**Crystals that contain sodium: Young's modulus and mean nearest-neighbour distance**

This table contains Young's modulus and mean nearest-neighbour distance of 9 crystals that contain sodium. The values come from PBE calculations run in the unnamed plane-wave code.

| crystal | structure | Young's modulus (GPa) | mean nearest-neighbour distance (Å) |
|---|---|---|---|
| NaLaHf2O6 | Cmmm | 232 | 2.183 |
| NaLi3Nb2Sb2O12 | R3 | 222 | 2.003 |
| NaSbO3 | R-3 | 89 | 2.081 |
| NaLiCu2O4 | P-1 | 88 | 1.950 |
| NaSc3HgSb2As2 | Cmm2 | 32 | 2.752 |
| NaSc3HgSb3As | R3m | 29 | 2.782 |
| Na2LiTlTe3 | P4/mmm | 19 | 3.069 |
| Na2Te | P6_3/mmc | 16 | 3.187 |
| Na3SbSe4 | I-43m | 13 | 2.739 |

NaLaHf2O6 has the highest Young's modulus, at 232 GPa. Na3SbSe4 has the lowest, at 13 GPa. The data show a tendency for mean nearest-neighbour distance to decrease as Young's modulus increases: entries with a higher Young's modulus mostly have a smaller mean nearest-neighbour distance. The tendency does not hold for NaLaHf2O6 compared with NaLiCu2O4. With Young's modulus values of 232 GPa and 88 GPa, their mean nearest-neighbour distances are 2.183 Å and 1.950 Å, so the mean nearest-neighbour distance of NaLaHf2O6 is larger. Separating the 4 crystals that contain oxygen from the others gives mean Young's moduli of 158 GPa and 22 GPa, respectively.